## Point defects in crystals that contain cobalt: calculated maximum atomic spin moment and defect formation energy

For each of 11 point defects in crystals that contain cobalt, the maximum atomic spin moment and defect formation energy were calculated using PBEsol as implemented in GPAW 26.7.0, and the results are collected in the following table.

```
crystal    crystal structure                                                                               defect  max. spin moment of an atom (μB)  defect formation energy (eV)
FeCo6Pt               P4/mmm                                                         Pt vacancy, cell of 31 atoms                               2.6                           2.3
Fe7Co                 I4/mmm  Fe vacancy (site 1 of 3), −2.4% biaxial strain in the (001) plane, cell of 31 atoms                               2.5                           2.0
Co4SiGe               Pmc2_1                                                  Co-on-Si antisite, cell of 24 atoms                               1.8                           2.1
VCoSb           half-Heusler                                                         Sb vacancy, cell of 23 atoms                               1.6                           3.3
HfCo2            cubic Laves                                                  Co-on-Hf antisite, cell of 24 atoms                               1.1                           1.9
Al7Co                  P-6m2                                           Al vacancy (site 1 of 4), cell of 31 atoms                               0.8                           1.9
AlCo                    R-3m                                                  Al-on-Co antisite, cell of 32 atoms                               0.6                           0.8
Al3CoNiIr               P4mm                                                  Ir-on-Co antisite, cell of 24 atoms                               0.5                          −0.5
LiCoAs                P4/nmm                                                  As-on-Li antisite, cell of 24 atoms                               0.1                           1.7
V2CoNiSi2                R3m                                                         Ni vacancy, cell of 23 atoms                               0.0                           1.3
Al4Co3Ir              P4/mmm                                                  Co-on-Ir antisite, cell of 32 atoms                               0.0                           0.6
```

As a rule, though not in every case, the maximum atomic spin moment is larger for crystals whose defect formation energy is higher. The Ni vacancy in V2CoNiSi2 and the Ir-on-Co antisite in Al3CoNiIr provide a counterexample. The defect formation energy of the Ni vacancy in V2CoNiSi2 is higher (1.3 eV against −0.5 eV), but the maximum atomic spin moment of the Ni vacancy in V2CoNiSi2 is smaller (0.0 μB against 0.5 μB). The same departure from the trend is seen for the Sb vacancy in VCoSb and the Fe vacancy in Fe7Co: the defect formation energy is higher for the Sb vacancy in VCoSb (3.3 eV) than for the Fe vacancy in Fe7Co (2.0 eV), but the maximum atomic spin moment of the Sb vacancy in VCoSb (1.6 μB) is smaller than that of the Fe vacancy in Fe7Co (2.5 μB). Of the crystals listed, 4 contain aluminium. Their maximum atomic spin moment averages 0.5 μB, whereas the remaining crystals average 1.4 μB.